Calculated density and volume per atom of crystals that contain boron

For 13 crystals that contain boron, the density and volume per atom were calculated with PBE, using VASP 6.6.1. The results are given in the following table. The mean atomic mass given in the table was not a result of the calculations but followed directly from the chemical formula.

```json
[
  {"crystal": "BeB12 (Fm-3m)", "mean atomic mass (u)": 10.7, "density (g/cm³)": 2.29, "volume per atom (Å³)": 7.72},
  {"crystal": "BC7 (P-4m2)", "mean atomic mass (u)": 11.9, "density (g/cm³)": 3.32, "volume per atom (Å³)": 5.93},
  {"crystal": "B5P (C2/m)", "mean atomic mass (u)": 14.2, "density (g/cm³)": 2.71, "volume per atom (Å³)": 8.69},
  {"crystal": "MgB2 (cubic Laves)", "mean atomic mass (u)": 15.3, "density (g/cm³)": 2.84, "volume per atom (Å³)": 8.95},
  {"crystal": "K2SiB2 (I4/mmm)", "mean atomic mass (u)": 25.6, "density (g/cm³)": 2.49, "volume per atom (Å³)": 17.08},
  {"crystal": "Si6B (R-3)", "mean atomic mass (u)": 25.6, "density (g/cm³)": 3.17, "volume per atom (Å³)": 13.41},
  {"crystal": "SrB5Te (P4/mmm)", "mean atomic mass (u)": 38.5, "density (g/cm³)": 4.42, "volume per atom (Å³)": 14.47},
  {"crystal": "BaMg2B2 (Fmmm)", "mean atomic mass (u)": 41.5, "density (g/cm³)": 3.74, "volume per atom (Å³)": 18.42},
  {"crystal": "HfB4 (P6/mmm)", "mean atomic mass (u)": 44.3, "density (g/cm³)": 4.22, "volume per atom (Å³)": 17.44},
  {"crystal": "TaAl5B (P-6m2)", "mean atomic mass (u)": 46.7, "density (g/cm³)": 2.93, "volume per atom (Å³)": 26.45},
  {"crystal": "Al3BAs4 (Pmm2)", "mean atomic mass (u)": 48.9, "density (g/cm³)": 3.87, "volume per atom (Å³)": 20.99},
  {"crystal": "InB3As4 (Pmm2)", "mean atomic mass (u)": 55.9, "density (g/cm³)": 5.44, "volume per atom (Å³)": 17.04},
  {"crystal": "B2BiAs (P-4m2)", "mean atomic mass (u)": 76.4, "density (g/cm³)": 7.38, "volume per atom (Å³)": 17.19}
]
```

The mean atomic mass and the volume per atom tended to rise together: where the mean atomic mass was higher, the volume per atom was usually larger as well. This did not hold for InB3As4 and BaMg2B2. The mean atomic mass of InB3As4, 55.9 u, exceeded that of BaMg2B2, 41.5 u, but the volume per atom of InB3As4 was smaller, at 17.04 Å³ against 18.42 Å³. The volume per atom was largest for TaAl5B, at 26.45 Å³, and smallest for BC7, at 5.93 Å³.